Below are 6 single layers that contain chlorine with their electron affinity, minimum direct gap and mean nearest-neighbour distance, all computed with PW91 using GPAW.

```
crystal  electron affinity (eV)  minimum direct gap (eV)  mean nearest-neighbour distance (Å)
InCl3                      4.50                      3.8                                2.558
BiCl3                      4.51                      3.3                                2.751
ZnCdCl4                    3.90                      4.0                                2.522
YCl3                       3.32                      5.1                                2.651
MgCdCl4                    3.85                      4.2                                2.557
CaCdCl4                    4.06                      4.1                                2.686
```

Sorting by electron affinity roughly reverses the order by minimum direct gap, with smaller minimum direct gaps mostly among crystals of larger electron affinity. Not every pair fits. Although the electron affinity of CaCdCl4 is larger than that of ZnCdCl4 (4.06 eV, 3.90 eV), its minimum direct gap, 4.1 eV, is larger than the 4.0 eV of ZnCdCl4. The minimum direct gap is largest for YCl3 (5.1 eV) and smallest for BiCl3 (3.3 eV).